# Calculated density, lattice parameter a and lattice thermal conductivity at 300 K for crystals with the antifluorite structure

We now look at 14 crystals with the antifluorite structure. Their density, lattice parameter a and lattice thermal conductivity at 300 K, as given below, come from PET-MAD-S 1.6 calculations carried out in UPET.

<table>
<tr><th>crystal</th><th>density (g/cm³)</th><th>a (Å)</th><th>lattice thermal conductivity at 300 K (W/(m K))</th></tr>
<tr><td>Rb2Te</td><td>3.21</td><td>8.52</td><td>2</td></tr>
<tr><td>Rb2Se</td><td>3.20</td><td>8.04</td><td>2</td></tr>
<tr><td>Sr2Si</td><td>3.07</td><td>7.60</td><td>7</td></tr>
<tr><td>K2S</td><td>1.82</td><td>7.39</td><td>4</td></tr>
<tr><td>Na2Te</td><td>3.00</td><td>7.27</td><td>4</td></tr>
<tr><td>Ca2Si</td><td>1.96</td><td>7.15</td><td>9</td></tr>
<tr><td>Na2Se</td><td>2.67</td><td>6.78</td><td>5</td></tr>
<tr><td>Na2S</td><td>1.88</td><td>6.51</td><td>7</td></tr>
<tr><td>Li2Te</td><td>3.43</td><td>6.50</td><td>9</td></tr>
<tr><td>Mg2Si</td><td>2.01</td><td>6.33</td><td>11</td></tr>
<tr><td>Li2Se</td><td>2.88</td><td>5.98</td><td>11</td></tr>
<tr><td>Li2S</td><td>1.66</td><td>5.69</td><td>14</td></tr>
<tr><td>Na2O</td><td>2.49</td><td>5.49</td><td>10</td></tr>
<tr><td>Li2O</td><td>2.08</td><td>4.57</td><td>27</td></tr>
</table>

There is a general tendency for the lattice thermal conductivity at 300 K to be lower in crystals whose lattice parameter a is larger. An exception appears with Sr2Si and Na2Te. The lattice thermal conductivity at 300 K of Sr2Si is higher (7 W/(m K), against 4 W/(m K) for Na2Te), even though Sr2Si has the larger lattice parameter a (7.60 Å, against 7.27 Å).

Consider Li2S 5.69 Å, Na2S 6.51 Å, K2S 7.39 Å. Here a single element is replaced by the one below it in the same group, and each time the lattice parameter a increases. Rb2Te has the largest lattice parameter a of the table, 8.52 Å. At the other end is Li2O, with 4.57 Å. The mean lattice parameter a is 5.69 Å among the 4 crystals that contain lithium and 7.11 Å among the rest.